Listed below are 11 crystals that contain aluminium together with their density, minimum direct gap and volume per atom. The values come from LDA calculations performed in GPAW 26.7.0. The mean atomic mass column follows from the formula of each crystal and is included for reference.

```
crystal     structure  density (g/cm³)  mean atomic mass (u)  minimum direct gap (eV)  volume per atom (Å³)
AlH3             R-3c             1.62                   7.5                     2.55                   7.7
LiAlO2           R-3m             3.47                  16.5                     6.76                   7.9
AlSe           P6_3mc             3.69                  53.0                     1.99                  23.9
VAlC2          P6_3mc             3.76                  25.5                     0.81                  11.2
Al2BAs3          P3m1             4.14                  48.3                     0.50                  19.3
Al3GaSb4        P-43m             4.70                  79.7                     0.70                  28.2
Ga3AlAs4         P3m1             4.98                  67.0                     0.62                  22.3
AlGaInAs3        P3m1             5.05                  72.7                     0.21                  23.9
AlGaO3            R32             5.30                  28.9                     4.29                   9.1
Sc3AlIn2N6       C2/m             6.05                  39.6                     0.85                  10.9
AlTlO2          Fd-3m             6.98                  65.8                     2.39                  15.7
```

The volume per atom is largest for Al3GaSb4 and smallest for AlH3, with values of 28.2 Å³ and 7.7 Å³ respectively. The volumes per atom and mean atomic masses broadly follow each other: where the volume per atom is larger, the mean atomic mass is mostly higher too. A case that does not fit is the comparison of AlSe (volume per atom 23.9 Å³, mean atomic mass 53.0 u) with Ga3AlAs4 (volume per atom 22.3 Å³, mean atomic mass 67.0 u), where the larger volume per atom is accompanied by a lower mean atomic mass. Averaged over the 3 crystals that contain oxygen, the volume per atom is 10.9 Å³. The remaining crystals average 18.4 Å³.